# A table of crystals that contain chlorine: band gap, effective electron mass, formation energy and effective hole mass

Here are 7 crystals that contain chlorine, each with its band gap, effective electron mass, formation energy and effective hole mass as calculated using PBEsol in Quantum ESPRESSO.

\begin{tabular}{lrrrrr}
\hline
crystal & structure & band gap (eV) & electron mass (mₑ) & formation energy (eV/atom) & hole mass (mₑ) \\
\hline
CsPbIBrCl & Pmmm & 1.279 & 0.16 & -1.369 & 0.140 \\
Mg4PNCl2 & I-4m2 & 1.561 & 0.23 & -1.041 & 0.834 \\
Cs2Pb2Br3Cl3 & P-4m2 & 1.625 & 0.22 & -1.476 & 0.155 \\
Na3Li3I2Cl4 & P2/m & 2.956 & 0.40 & -1.660 & 0.620 \\
Rb4BrCl3 & Pm-3m & 4.656 & 0.40 & -1.956 & 1.489 \\
Rb3Ca2Cl7 & I4/mmm & 4.907 & 0.43 & -2.254 & 2.107 \\
BaSr3Cl8 & Pm-3m & 5.188 & 0.58 & -2.589 & 1.050 \\
\hline
\end{tabular}

A higher formation energy tends to go with a smaller band gap in this table. One pair that breaks the pattern is Mg4PNCl2 and CsPbIBrCl. Although Mg4PNCl2 has a higher formation energy (−1.041 eV/atom, compared with −1.369 eV/atom for CsPbIBrCl), its band gap is larger (1.561 eV, compared with 1.279 eV). The formation energy spans the range from −2.589 eV/atom for BaSr3Cl8 to −1.041 eV/atom for Mg4PNCl2.

Not all of these crystals have necessarily been made, and calculations like these cannot show whether they can be. Some exist only in theory.